Crystals of three elements: density and formation energy

This table covers 10 crystals of three elements. It gives their density and formation energy, calculated with LDA. The program was VASP.

```
crystal           density (g/cm³)  formation energy (eV/atom)
SiGe6Sn5 (P31m)              5.47                        0.05
ScAl3N4 (P-43m)              3.38                       -1.69
AlIn6Sb7 (I-4m2)             5.64                       -0.08
InCuPd (P3m1)               10.53                       -0.27
Mg3MnTe4 (P-4m2)             4.25                       -0.54
TaNbN2 (P2/m)               12.09                       -1.37
Zr3HfSi4 (Pm)                6.94                       -0.99
Al6CoCu (P-6m2)              4.18                       -0.19
Al2AsP (P-4m2)               3.12                       -0.53
SiGe3Sn (R3m)                5.08                        0.06
```

The highest formation energy belongs to SiGe3Sn, at 0.06 eV/atom. The lowest formation energy belongs to ScAl3N4, at -1.69 eV/atom. There is no clear link between the density and the formation energy in these data.